# Calculated density, formation energy and mean nearest-neighbour distance of crystals that contain copper

Below are 8 crystals that contain copper with their density, formation energy and mean nearest-neighbour distance. Each value was computed in SIESTA at the WC level.

```
crystal     structure  density (g/cm³)  formation energy (eV/atom)  mean nearest-neighbour distance (Å)
In4CuAg          I422            8.418                      0.0039                                 2.83
In4NiCu          I422            8.670                     -0.0250                                 2.72
CuPtSb2         P-3m1           10.312                     -0.1749                                 2.68
MgCu2     cubic Laves            5.982                     -0.1506                                 2.60
CaGaCuP2        I-4m2            4.399                     -0.5283                                 2.57
AlCu3      Cu3Au type            7.551                     -0.2062                                 2.57
NiCu               C2            9.398                      0.0425                                 2.46
NiCu             Cmmm            9.347                      0.0613                                 2.42
```

The mean nearest-neighbour distance spans from 2.42 Å for NiCu (Cmmm) to 2.83 Å for In4CuAg. Plotted against the formation energy, the mean nearest-neighbour distance shows no clear pattern.